Distance to the site's neighbours and change in volume per atom of point defects in crystals that contain hafnium

Here are the distance to the site's neighbours and change in volume per atom for 8 point defects in crystals that contain hafnium. All values were calculated with r2SCAN, using GPAW.

```
crystal,crystal structure,defect,mean distance to neighbours (Å),change in volume (%)
Hf2CN,Pm,16.7% V,2.2611,-3.57
HfSiC2,P3m1,25% N,1.9892,-1.18
Hf2Si3C5,R3m,"Ta-doped, cell of 30 atoms",2.0538,-1.09
HfTi2C3,P-3m1,25% W,2.1899,-0.15
HfBe2,P6/mmm,"As-doped, cell of 36 atoms",2.2569,0.57
HfZn2,cubic Laves,"Au-doped, cell of 24 atoms",2.6321,1.03
Hf4CN3,I4/mmm,16.7% B,2.2999,2.38
Hf2SiAs3,P-4m2,"Pb-doped, cell of 24 atoms",2.8047,2.49
```

There is a general tendency for the change in volume per atom and the distance to the site's neighbours to rise together, though not in every case. Compare Ta-doped Hf2Si3C5 and Hf2CN with 16.7% V: the change in volume per atom is larger for Ta-doped Hf2Si3C5 (-1.09 %, against -3.57 %), but the distance to the site's neighbours is smaller (2.0538 Å, against 2.2611 Å). If you separate the 5 crystals that contain carbon from the others, the mean change in volume per atom comes to -0.72 % for them and 1.36 % for the rest.